**Point defects in crystals that contain sulfur with their computed outward shift of the neighbours, maximum shift of a host atom and maximum gap near the Fermi level**

We calculated the outward shift of the neighbours, maximum shift of a host atom and maximum gap near the Fermi level for 10 point defects in crystals that contain sulfur using PBE+D3(BJ) in VASP, and the results are gathered in the table.

| crystal | crystal structure | defect | mean outward shift of neighbours (Å) | max. shift of a host atom (Å) | max. gap near the Fermi level (eV) |
|---|---|---|---|---|---|
| ZrS2 | CdI2 type | S vacancy, −4.5% biaxial strain in the (0001) plane, cell of 26 atoms | 0.25 | 0.261 | 0.6 |
| Mo2TeSe2S | P3m1 | Te-on-S antisite, +1.6% biaxial strain in the (0001) plane, cell of 24 atoms | 0.08 | 0.083 | 0.4 |
| Mo2Se3S | P3m1 | Se-on-S antisite, cell of 24 atoms | 0.03 | 0.028 | 0.7 |
| W3MoS8 | Imm2 | S-on-W antisite (site 2 of 2), cell of 24 atoms | 0.02 | 0.061 | 0.3 |
| HfSn2SeS5 | P3m1 | S vacancy (site 2 of 5), cell of 35 atoms | 0.01 | 0.686 | 0.6 |
| W2Se3S | P3m1 | S-on-Se antisite (site 3 of 3), cell of 24 atoms | -0.02 | 0.023 | 0.8 |
| WMo3Se4S4 | Pm | Mo vacancy (site 3 of 3), cell of 23 atoms | -0.03 | 0.510 | 0.2 |
| Ga2In2Se3S | P3m1 | S vacancy, cell of 31 atoms | -0.07 | 0.078 | 0.5 |
| Sb2S3 | R-3m | S vacancy (3-fold site), −0.5% biaxial strain in the (0001) plane, cell of 34 atoms | -0.13 | 0.146 | 0.4 |
| Ga3InSe3S | P3m1 | Ga vacancy (next to 1 Ga and 3 Se), cell of 31 atoms | -0.29 | 1.368 | 0.7 |

There is no clear trend linking the maximum shift of a host atom to the maximum gap near the Fermi level in this set. The largest maximum gap near the Fermi level in the table belongs to the S-on-Se antisite in W2Se3S, at 0.8 eV. At the other end, the Mo vacancy in WMo3Se4S4 has the smallest maximum gap near the Fermi level, at 0.2 eV.